The table below lists the band gaps of 8 crystals of space group Immm that contain oxygen, calculated with PBE in Quantum ESPRESSO 7.5. Each crystal structure was first relaxed with PBEsol, and the calculations were then performed on the relaxed structures. The mean atomic mass needs no calculation, since it follows from the formula alone.

```json
[
  {"crystal": "Li2CuO2", "mean atomic mass (u)": 21.88, "band gap (eV)": 0.000},
  {"crystal": "Ti2NbWO8", "mean atomic mass (u)": 41.71, "band gap (eV)": 0.000},
  {"crystal": "AgPt2SbO4", "mean atomic mass (u)": 85.47, "band gap (eV)": 0.000},
  {"crystal": "Li2PdO2", "mean atomic mass (u)": 30.46, "band gap (eV)": 1.286},
  {"crystal": "Mg2CdO3", "mean atomic mass (u)": 34.84, "band gap (eV)": 1.768},
  {"crystal": "Mg4CdO5", "mean atomic mass (u)": 28.96, "band gap (eV)": 2.349},
  {"crystal": "Si2GeSnO8", "mean atomic mass (u)": 31.29, "band gap (eV)": 2.515},
  {"crystal": "Ca4CdO5", "mean atomic mass (u)": 35.27, "band gap (eV)": 2.697}
]
```

Knowing the band gap of a crystal in this table tells us little about its mean atomic mass. The 3 crystals that contain cadmium have a mean band gap of 2.271 eV, compared with 0.760 eV for the others. Bear in mind that PBE tends to give band gaps below the measured values.